For this table I ran VASP with PBE on 6 crystals that contain tungsten and took their product of resistivity and mean free path and density from the output. The mean atomic mass is not something I calculated. It follows directly from the formula.

| crystal | resistivity × mean free path (×10⁻¹⁶ Ω m²) | density (g/cm³) | mean atomic mass (u) |
|---|---|---|---|
| W3Mo (Cu3Au type) | 4.81 | 16.415 | 161.9 |
| CrWMoC2 (R3m) | 9.48 | 10.753 | 71.2 |
| Al2NiW (Heusler) | 7.38 | 8.829 | 74.1 |
| WSi (WC type) | 18.25 | 11.678 | 106.0 |
| InW3 (Fm-3m) | 10.75 | 16.126 | 166.6 |
| TaW2N3 (P-6m2) | 8.24 | 15.476 | 98.4 |

The spread in product of resistivity and mean free path is set by WSi, at 18.25 ×10⁻¹⁶ Ω m², and W3Mo, at 4.81 ×10⁻¹⁶ Ω m². I can't find any clear relation between mean atomic mass and product of resistivity and mean free path in this table. Keep in mind that volumes from PBE tend to be a little larger than measured ones, which makes the densities slightly too low.